Computed density, volume per atom and minimum direct gap of crystals that contain hafnium

This table lists the density, volume per atom and minimum direct gap of 12 crystals that contain hafnium, as calculated with r2SCAN+D3(BJ) in the unnamed code.

| crystal | density (g/cm³) | volume per atom (Å³) | minimum direct gap (eV) |
|---|---|---|---|
| Zr2Hf3Se7S3 (P3m1) | 6.2 | 24.46 | 1.3 |
| Hf4PtSe8S2 (P3m1) | 7.4 | 23.93 | 1.2 |
| HfSn3S8 (P-3m1) | 4.8 | 22.98 | 1.0 |
| ZrHfS4 (C2/m) | 4.9 | 22.54 | 1.2 |
| Hf2InPt2Sb (I-42d) | 12.9 | 21.06 | 1.0 |
| HfTiS4 (P-3m1) | 4.7 | 20.78 | 0.5 |
| Zr3HfS8 (P-4m2) | 4.8 | 20.40 | 1.2 |
| LaHf2CuO6 (P4/mmm) | 8.1 | 13.41 | 1.6 |
| HfZnO3 (R-3) | 8.5 | 11.43 | 4.9 |
| Zr3HfO8 (P-42m) | 7.2 | 11.14 | 4.8 |
| HfO2 (Pca2_1) | 10.5 | 11.05 | 5.2 |
| Mg2HfSiO6 (R3) | 5.9 | 9.83 | 5.7 |

Volume per atom and minimum direct gap tend to move in opposite directions here: a larger minimum direct gap mostly comes with a smaller volume per atom. Compared with HfTiS4, Zr2Hf3Se7S3 has the larger minimum direct gap (1.3 eV against 0.5 eV), yet its volume per atom, at 24.46 Å³ against 20.78 Å³, is larger. Hf4PtSe8S2 and Hf2InPt2Sb also run against the trend. With 1.2 eV against 1.0 eV, Hf4PtSe8S2 has the larger minimum direct gap, but its volume per atom of 23.93 Å³ is larger than the 21.06 Å³ found for Hf2InPt2Sb. Averaged over the 5 crystals that contain oxygen, the volume per atom is 11.37 Å³. For the rest it is 22.31 Å³.